Consider the following 12 crystals that contain cadmium. Their band gaps were calculated using ABINIT 10.8.3 at the PBEsol level, and the results are given in the table. The mean atomic mass column is obtained from the formula alone, not from the computed results.

| crystal | structure | mean atomic mass (u) | band gap (eV) |
|---|---|---|---|
| Ta2Cd2O7 | Fd-3m | 63.52 | 1.996 |
| ZnCd2S3 | P3m1 | 64.40 | 1.128 |
| Ba2CdWO6 | Fm-3m | 66.69 | 3.007 |
| Ti2Cd | I4/mmm | 69.38 | 0.000 |
| CdS | P3_121 | 72.23 | 0.485 |
| Zn2Cd2TeSe2S | P3m1 | 84.15 | 0.000 |
| Zn2Cd2TeSe3 | R3m | 90.01 | 0.416 |
| Zn3CdHgSe5 | Imm2 | 90.40 | 0.413 |
| CdHgS2 | P3m1 | 94.28 | 0.158 |
| CdHg2SnTe2S2 | P4/mmm | 118.95 | 0.000 |
| CdTe | rock salt | 120.00 | 0.000 |
| CdHg2SnTe4 | P4/mmm | 142.84 | 0.000 |

Of the crystals listed, 5 contain tellurium. Their mean band gap is 0.083 eV, against 1.027 eV for the others. As a general tendency, where the band gap is larger, the mean atomic mass is lower. Compare Zn3CdHgSe5 with Ti2Cd. The band gap of Zn3CdHgSe5 is larger (0.413 eV against 0.000 eV), while its mean atomic mass is higher (90.40 u against 69.38 u).

It should be borne in mind that such calculations cannot tell us whether every one of these crystals can be made. Some exist only on paper.